Point defects in crystals that contain strontium: defect formation energy, maximum shift of a host atom and outward shift of the neighbours

The table lists the defect formation energy, maximum shift of a host atom and outward shift of the neighbours of 8 point defects in crystals that contain strontium. All values were calculated with PET-OMat-S in UPET.

<table>
<tr><th>crystal</th><th>crystal structure</th><th>defect</th><th>defect formation energy (eV)</th><th>max. shift of a host atom (Å)</th><th>mean outward shift of neighbours (Å)</th></tr>
<tr><td>SrCaCu2O4</td><td>I4/mmm</td><td>Cu-on-Sr antisite, cell of 32 atoms</td><td>6.48</td><td>0.165</td><td>-0.08</td></tr>
<tr><td>Sr4MgZnN4</td><td>Cmmm</td><td>Sr vacancy (site 2 of 2), cell of 29 atoms</td><td>4.65</td><td>0.263</td><td>0.23</td></tr>
<tr><td>SrIn2P2</td><td>P6_3/mmc</td><td>In-on-Sr antisite, cell of 30 atoms</td><td>2.79</td><td>0.037</td><td>-0.03</td></tr>
<tr><td>BaSr2Ti2SnO9</td><td>P3m1</td><td>Ti-on-Sr antisite (site 1 of 2), cell of 30 atoms</td><td>2.43</td><td>0.500</td><td>-0.02</td></tr>
<tr><td>SrCa</td><td>P4/mmm</td><td>Sr vacancy, cell of 31 atoms</td><td>0.93</td><td>0.157</td><td>-0.05</td></tr>
<tr><td>Sr3CaSi8</td><td>R32</td><td>Si vacancy (site 1 of 2), cell of 23 atoms</td><td>0.83</td><td>0.618</td><td>-0.09</td></tr>
<tr><td>SrCaCu2P2</td><td>P-3m1</td><td>Cu vacancy, cell of 23 atoms</td><td>0.65</td><td>0.100</td><td>0.05</td></tr>
<tr><td>SrAl2Si2</td><td>P-3m1</td><td>Si-on-Al antisite, cell of 30 atoms</td><td>0.65</td><td>0.156</td><td>-0.09</td></tr>
</table>

The defect formation energy and the maximum shift of a host atom show no clear relation in this table. The largest maximum shift of a host atom in the table belongs to the Si vacancy in Sr3CaSi8, with 0.618 Å. The smallest belongs to the In-on-Sr antisite in SrIn2P2, with 0.037 Å. Defect charge: neutral. Reference for exchanged atoms: the pure elements.